Maximum zone-centre phonon frequency without LO shift, volume per atom and bulk modulus of crystals that contain indium

We calculated the maximum zone-centre phonon frequency without LO shift, volume per atom and bulk modulus of 11 crystals that contain indium with PET-OMat-S, using UPET 0.3.1. The results are listed below.

<table>
<tr><th>crystal</th><th>structure</th><th>max. phonon at Γ, no LO shift (cm⁻¹)</th><th>volume per atom (Å³)</th><th>bulk modulus (GPa)</th></tr>
<tr><td>In3Ag5</td><td>P-3m1</td><td>153.29</td><td>21.18</td><td>56.92</td></tr>
<tr><td>In2Ni3Sn2</td><td>C2/m</td><td>222.96</td><td>18.19</td><td>92.41</td></tr>
<tr><td>Mn3Zn2In</td><td>P4/mmm</td><td>224.82</td><td>14.85</td><td>82.79</td></tr>
<tr><td>In4Sb2AsP</td><td>P1</td><td>278.69</td><td>32.11</td><td>43.28</td></tr>
<tr><td>GaInSbN</td><td>Pmm2</td><td>525.93</td><td>22.08</td><td>60.45</td></tr>
<tr><td>Hf4In2BO</td><td>P-3m1</td><td>559.30</td><td>18.24</td><td>106.53</td></tr>
<tr><td>In3B2As5</td><td>R3m</td><td>624.47</td><td>22.98</td><td>60.90</td></tr>
<tr><td>ScAl2InN4</td><td>Pm</td><td>691.55</td><td>12.72</td><td>152.62</td></tr>
<tr><td>ScAl2InN4</td><td>R-3m</td><td>695.15</td><td>10.34</td><td>202.93</td></tr>
<tr><td>In2MoO6</td><td>P-31m</td><td>733.76</td><td>12.22</td><td>175.54</td></tr>
<tr><td>AlInFe4B4</td><td>Cmmm</td><td>920.71</td><td>9.79</td><td>181.88</td></tr>
</table>

Crystals with a higher bulk modulus mostly have a higher maximum zone-centre phonon frequency without LO shift as well. The tendency does not hold for In2Ni3Sn2 and GaInSbN. Although In2Ni3Sn2 has a higher bulk modulus (92.41 GPa against 60.45 GPa), its maximum zone-centre phonon frequency without LO shift of 222.96 cm⁻¹ is lower than the 525.93 cm⁻¹ of GaInSbN.